Values of ionisation energy, band gap and electron affinity in films with (001) faces

Calculated ionisation energy, band gap and electron affinity (method HSE06@PBE, code GPAW 26.7.0) are tabulated for 10 films with (001) faces. Structure relaxation was done separately, with PBEsol, before these calculations.

| crystal | crystal structure | film | ionisation energy (eV) | band gap (eV) | electron affinity (eV) |
|---|---|---|---|---|---|
| GeO2(001) | Pbcn | 9.6 Å | 8.9 | 4.16 | 4.78 |
| HfGeO4(001) | I4_1/a | 5.2 Å | 8.7 | 5.27 | 3.44 |
| LiCl(001) | rock salt | 10.2 Å | 8.0 | 7.10 | 0.94 |
| HfO2(001) | I4_1/amd | 10.5 Å | 7.1 | 5.49 | 1.64 |
| MgZr2O5(001) | Cmcm | 10.4 Å | 6.6 | 5.32 | 1.30 |
| ZrO2(001) | P4_2/mnm | 8.1 Å | 6.4 | 4.97 | 1.42 |
| PbI2(001) | rutile | 11.8 Å | 6.2 | 2.46 | 3.73 |
| Ge(001) | P4_32_12 | 8.8 Å, H-capped | 5.5 | 2.02 | 3.45 |
| CaO(001) | rock salt | 14.3 Å | 5.3 | 4.34 | 0.99 |
| PbSe(001) | rock salt | 9.2 Å | 4.6 | 1.08 | 3.57 |

Band gap and electron affinity mostly move in opposite directions in this set. HfO2(001) and CaO(001) do not follow this: HfO2(001) has the larger band gap (5.49 eV against 4.34 eV), but its electron affinity is larger (1.64 eV against 0.99 eV). In the table, PbSe(001) has the smallest band gap, 1.08 eV, and LiCl(001) the largest, 7.10 eV.